Table: minimum optical phonon frequency and mean nearest-neighbour distance of crystals of three elements

The table lists the minimum optical phonon frequency and mean nearest-neighbour distance of 8 crystals of three elements, calculated with PBEsol in VASP 6.6.1.

| crystal | structure | min. optical phonon at Γ (cm⁻¹) | mean nearest-neighbour distance (Å) |
|---|---|---|---|
| Li4NCl | R-3m | 138.2 | 2.0680 |
| Al2PtIr | P4/mmm | 93.3 | 2.6160 |
| Zr3Ge3N8 | R-3m | 91.6 | 2.0418 |
| MgCd2F6 | P-3m1 | 81.4 | 2.2023 |
| LiScTe4 | P2_1/c | 28.6 | 2.8182 |
| CdSiO3 | R32 | 25.6 | 1.8955 |
| GeSnS2 | P4/mmm | -154.5 | 2.7792 |
| AlAgO3 | cubic perovskite | -328.4 | 2.1236 |

The mean nearest-neighbour distance and the minimum optical phonon frequency show no clear relation in this table. LiScTe4 shows the largest mean nearest-neighbour distance in the table (2.8182 Å). The smallest mean nearest-neighbour distance belongs to CdSiO3 (1.8955 Å). Negative entries in the phonon table denote imaginary frequencies. Their presence shows that the structure is not stable in this form.